We ran PET-OMat-S in UPET on 13 crystals that contain mercury. What came out is the volume per atom, density and formation energy you see in the table. Everything is calculated except the mean atomic mass. That one you read off the formula.

| crystal | structure | volume per atom (Å³) | mean atomic mass (u) | density (g/cm³) | formation energy (eV/atom) |
|---|---|---|---|---|---|
| MgHg4Te5 | I-4m2 | 36.482 | 146.5 | 6.667 | −0.2997 |
| ZnHg3Te4 | P-43m | 34.959 | 147.2 | 6.992 | −0.2301 |
| ZnCdHg2Te4 | I-42m | 34.797 | 136.2 | 6.498 | −0.3073 |
| Hg5Te3Se2 | Imm2 | 34.412 | 154.4 | 7.449 | −0.1700 |
| Zn3Cd4HgTe8 | C2 | 33.708 | 116.7 | 5.749 | −0.4228 |
| Mg2BeCd2HgTe6 | Pm | 33.215 | 104.1 | 5.202 | −0.5032 |
| Hg4TeSeS2 | P3m1 | 30.360 | 134.1 | 7.336 | −0.1253 |
| MgZnCd6Hg2Se10 | P1 | 29.082 | 97.8 | 5.582 | −0.6019 |
| Zn3Hg2TeSe2S2 | Pm | 26.001 | 94.7 | 6.048 | −0.4329 |
| MgHgS2 | I-42d | 24.903 | 72.3 | 4.818 | −0.7665 |
| Y3Hf3CoHg2 | Amm2 | 23.721 | 140.3 | 9.818 | −0.2166 |
| CdHgC2S6 | R-3 | 21.372 | 52.9 | 4.113 | 0.1495 |
| Al2HgC2 | P-3m1 | 13.669 | 55.7 | 6.769 | 0.4909 |

Put the mean atomic mass next to the volume per atom. Mostly, when one goes up, so does the other. But look at Y3Hf3CoHg2 and Mg2BeCd2HgTe6. Y3Hf3CoHg2 has the higher mean atomic mass, 140.3 u against 104.1 u. Yet its volume per atom is smaller: 23.721 Å³ against 33.215 Å³.

Mean volume per atom: 32.992 Å³ for the 8 crystals that contain tellurium, 22.549 Å³ for the others. Which crystal has the largest volume per atom? That's MgHg4Te5, at 36.482 Å³. The smallest belongs to Al2HgC2, at 13.669 Å³.